# Calculated ionisation energy, minimum direct gap and electron affinity of films that contain aluminium

For 9 films that contain aluminium, the ionisation energy, minimum direct gap and electron affinity were calculated with PBE+D3, using VASP, and are collected in the table that follows. The geometries were not optimized anew: they had been relaxed beforehand with PBEsol.

| crystal | crystal structure | film | ionisation energy (eV) | minimum direct gap (eV) | electron affinity (eV) |
|---|---|---|---|---|---|
| Al2O3(100) | C2/m | 22.9 Å | 6.76 | 4.5 | 2.472 |
| AlInS3(11-20) | R3c | 12.6 Å | 6.11 | 1.1 | 5.017 |
| GaAlN2(11-20) | P3m1 | 6.3 Å | 5.83 | 2.3 | 3.575 |
| AlAgS2(11-20) | P3m1 | 15.7 Å | 5.75 | 1.6 | 4.144 |
| Al3As2P(11-20) | P3m1 | 4.0 Å | 5.74 | 2.2 | 3.744 |
| AlBP2(11-20) | R3m | 7.0 Å | 5.37 | 1.0 | 4.574 |
| GaAlAs2(11-20) | R3m | 12.1 Å | 5.12 | 1.3 | 4.190 |
| AlIn4As3P2(100) | I-4m2 | 8.4 Å | 5.05 | 1.2 | 3.904 |
| Al4GaAs5(100) | I-4 | 13.5 Å | 4.92 | 0.6 | 4.333 |

In most cases, the crystals whose minimum direct gap is larger are those whose electron affinity is smaller. The tendency does not hold in every case. Compare AlInS3(11-20) and Al4GaAs5(100): the former has the larger minimum direct gap (1.1 eV against 0.6 eV), but its electron affinity is larger (5.017 eV against 4.333 eV). Of the crystals in the table, Al2O3(100) has the largest minimum direct gap, at 4.5 eV, and Al4GaAs5(100) the smallest, at 0.6 eV.